For 9 crystals that contain cobalt, the table gives the density and transverse speed of sound as calculated with EAM in LAMMPS 22 Jul 2025.

```
crystal             density (g/cm³)  transverse speed of sound (km/s)
Co3CuAg2 (P3m1)                9.36                              2.12
Fe6CoPt (P4/mmm)              10.64                              2.83
CoNi2PdPt (Pm)                12.65                              2.13
CoNiPt4 (P4/nmm)              18.38                              1.93
Co5NiPt2 (Immm)               13.06                              2.10
CoCu3 (Cu3Au type)             8.90                              2.50
Co3Pd2 (P-3m1)                10.10                              2.42
Co2Cu2Pt (R3m)                12.09                              2.04
FeCo3Ni (Cm)                   8.67                              2.58
```

At the extremes of density stand CoNiPt4 with 18.38 g/cm³ and FeCo3Ni with 8.67 g/cm³. As a tendency, crystals whose density is higher have a lower transverse speed of sound. An exception is Fe6CoPt: its density is higher than that of Co3CuAg2 (10.64 g/cm³ against 9.36 g/cm³), yet its transverse speed of sound is higher (2.83 km/s against 2.12 km/s). The mean density is 13.36 g/cm³ for the 5 crystals that contain platinum and 9.26 g/cm³ for all others.